**Results for crystals that contain platinum: Fermi velocity and density of states near the Fermi level**

This table collects the Fermi velocity and density of states near the Fermi level of 17 crystals that contain platinum. The values come from LDA calculations carried out in SIESTA 5.4.2. The geometries come from an earlier relaxation with PBEsol. Mean atomic mass is determined by the formula and was not calculated.

```
crystal      structure  mean Fermi velocity (×10⁵ m/s)  mean atomic mass (u)  DOS within 0.2 eV of the Fermi level (states/eV per atom)
Fe2NiPt           Pmmm                             3.9                    91                                                        0.7
MnNi2Pt           Cmmm                             2.9                    92                                                        1.0
MnCoNiPt          Pmm2                             1.9                    92                                                        1.4
AlCoPt    half-Heusler                             2.1                    94                                                        1.3
NiPtSi           I-4m2                             5.7                    94                                                        0.5
CoPtSi    half-Heusler                             5.4                    94                                                        0.5
NiCu2Pt          F-43m                             2.1                    95                                                        1.0
Co2PdPt           Pmmm                             3.0                   105                                                        1.2
TaAl2Pt         I4/mmm                             3.6                   107                                                        0.6
NiPtRu2           P3m1                             3.2                   114                                                        1.3
NiPtMo            Imm2                             4.3                   117                                                        0.7
VPt2              Immm                             4.6                   147                                                        0.7
PdPt            P4/mmm                             3.4                   151                                                        1.8
FePt3       Cu3Au type                             3.0                   160                                                        1.2
CuHgPt2        Heusler                             8.1                   164                                                        0.2
CuPt2Pb        Heusler                             6.7                   165                                                        0.6
HfPt              Cmcm                             4.6                   187                                                        0.4
```

The density of states near the Fermi level and the Fermi velocity broadly move in opposite directions across the table. PdPt and NiCu2Pt depart from this. PdPt has the higher density of states near the Fermi level (1.8 states/eV per atom against 1.0 states/eV per atom), yet its Fermi velocity is higher (3.4 ×10⁵ m/s against 2.1 ×10⁵ m/s). For the 3 entries that contain copper, the mean Fermi velocity comes to 5.6 ×10⁵ m/s. For the rest it is 3.7 ×10⁵ m/s.